Table of surface energy, mean nearest-neighbour distance and electron affinity: films with (11-20) faces

The surface energy, mean nearest-neighbour distance and electron affinity below were calculated for 8 films with (11-20) faces with PBEsol, using the unnamed plane-wave code.

| crystal | crystal structure | film | surface energy (J/m²) | mean nearest-neighbour distance (Å) | electron affinity (eV) |
|---|---|---|---|---|---|
| CdSnO3(11-20) | R-3 | 11.0 Å | 1.207 | 2.069 | 5.74 |
| In5P3N2(11-20) | R3m | 3.9 Å | 0.485 | 2.233 | 3.90 |
| Ge2Sn3C(11-20) | P3m1 | 8.1 Å | 0.580 | 2.401 | 4.27 |
| Zn4HgTe2Se3(11-20) | R3m | 6.2 Å | 0.276 | 2.477 | 3.86 |
| MgZn4Te5(11-20) | R3m | 4.3 Å | 0.273 | 2.583 | 3.30 |
| MgZnHgTe3(11-20) | P3m1 | 6.7 Å | 0.284 | 2.674 | 3.71 |
| HgCdTe2(11-20) | P3m1 | 9.2 Å | 0.186 | 2.761 | 4.04 |
| TlBiTe2(11-20) | R-3m | 4.5 Å | 0.271 | 2.974 | 3.76 |

As mean nearest-neighbour distance rises, surface energy mostly falls. Ge2Sn3C(11-20) and In5P3N2(11-20) break the pattern. The mean nearest-neighbour distance of Ge2Sn3C(11-20) is larger (2.401 Å against 2.233 Å), but its surface energy is higher (0.580 J/m² against 0.485 J/m²). For the 5 crystals that contain tellurium, the mean surface energy comes to 0.258 J/m². The remaining crystals give 0.757 J/m². Surface energy ranges from 0.186 J/m² for HgCdTe2(11-20) to 1.207 J/m² for CdSnO3(11-20).